**Crystals that contain tin: density of states near the Fermi level, density and mean nearest-neighbour distance**

We calculated the density of states near the Fermi level, density and mean nearest-neighbour distance of 6 crystals that contain tin with vdW-DF-cx, using SIESTA, and collected the results in the table below.

```
crystal    structure  DOS within 0.2 eV of the Fermi level (states/eV per atom)  density (g/cm³)  mean nearest-neighbour distance (Å)
Ni5AgSn2        Amm2                                                       0.66              9.8                                 2.57
VGe2Sn         P-4m2                                                       0.71              5.0                                 2.52
Ag2SnPbS5       P3m1                                                       0.58              6.2                                 2.65
NbGe2Sn        P-4m2                                                       0.77              5.3                                 2.58
NiAgPdSn        Amm2                                                       0.49             10.3                                 2.67
Ni3Ag3Sn2       P4mm                                                       0.61              9.8                                 2.67
```

Crystals with a higher density of states near the Fermi level tend to have a lower density, though not in every case. The trend does not hold for Ni5AgSn2 and Ag2SnPbS5. The density of states near the Fermi level is 0.66 states/eV per atom for Ni5AgSn2 and 0.58 states/eV per atom for Ag2SnPbS5, while the density is 9.8 g/cm³ for Ni5AgSn2, which is higher than the 6.2 g/cm³ of Ag2SnPbS5. Of all the crystals listed, NiAgPdSn has the highest density at 10.3 g/cm³, while VGe2Sn has the lowest at 5.0 g/cm³.